**Crystals of four elements: mean nearest-neighbour distance, bulk modulus and shear modulus**

The table below lists the mean nearest-neighbour distance, bulk modulus and shear modulus of 9 crystals of four elements. All values were calculated with PBE in VASP.

```
crystal     structure  mean nearest-neighbour distance (Å)  bulk modulus (GPa)  shear modulus (GPa)
LaYAl2O6         Imm2                                1.998               183.0                  103
MgZn2CdTe4       P3m1                                2.725                37.7                   16
Zn2Hg2SeS3         Pm                                2.451                53.8                   19
SnPbTeS           R3m                                3.021                33.8                    9
KLi2AgF4          I-4                                2.047                36.3                   12
Cd2Hg2SeS3       Pmm2                                2.592                49.6                   16
NaYZnN2          I4mm                                2.021                83.3                   44
AlGa5As2P4       P3m1                                2.375                65.4                   45
NaAsSeS           R3m                                2.714                44.9                   26
```

- In most cases, a crystal with a larger mean nearest-neighbour distance has a lower bulk modulus.
- Cd2Hg2SeS3 and KLi2AgF4 go against this tendency. Cd2Hg2SeS3 has the larger mean nearest-neighbour distance of the two (2.592 Å against 2.047 Å), but its bulk modulus (49.6 GPa) is higher than that of KLi2AgF4 (36.3 GPa).
- Looking at the mean nearest-neighbour distance, the two ends of the range are SnPbTeS with 3.021 Å and LaYAl2O6 with 1.998 Å.
- Although the mean nearest-neighbour distance of LaYAl2O6 (1.998 Å) is almost equal to that of NaYZnN2 (2.021 Å), the bulk modulus differs clearly: 183.0 GPa against 83.3 GPa.

Calculations like these do not show whether all of these crystals can actually be made, and some of them exist only on paper.